Formation energy and volume per atom of crystals that contain zinc

For 15 crystals that contain zinc, we calculated the formation energy and volume per atom using LAK as implemented in VASP, and the results are collected here.

```
crystal,structure,formation energy (eV/atom),volume per atom (Å³)
Mg3ZnO4,P4/mmm,-2.675,9.50
Mg3ZnSi2Ge2O12,P1,-2.609,10.81
CaZnO2,R-3m,-2.402,11.97
MgZnO2,R3m,-2.361,12.11
CaZnO2,I4_1/amd,-2.425,12.25
Sc2ZnSnN4,Pm,-0.963,14.47
CsZnH3,cubic perovskite,-0.034,14.50
CaZnO2,P3m1,-2.347,15.12
ZnSiP2,P-4m2,-0.377,19.42
Mg3ZnSe4,P4/mmm,-1.106,20.50
ZnSnP2,P-4m2,-0.310,23.49
MgZn3Se4,Pmm2,-1.033,24.48
ZnCdSeS,Pmm2,-0.925,25.05
MgZn3Te4,Pmm2,-0.693,31.24
CsZnSb,P-6m2,-0.529,38.32
```

Crystals with a larger volume per atom tend to have a higher formation energy as well. MgZn3Se4 and CsZnH3 go against this trend: MgZn3Se4 has the larger volume per atom of the two (24.48 Å³ against 14.50 Å³), yet its formation energy is lower (-1.033 eV/atom against -0.034 eV/atom). ZnCdSeS and ZnSiP2 do not follow the tendency either, since ZnCdSeS has the larger volume per atom (25.05 Å³ vs. 19.42 Å³) while its formation energy is lower than that of ZnSiP2 (-0.925 eV/atom vs. -0.377 eV/atom). The volume per atom ranges from 9.50 Å³ for Mg3ZnO4 to 38.32 Å³ for CsZnSb.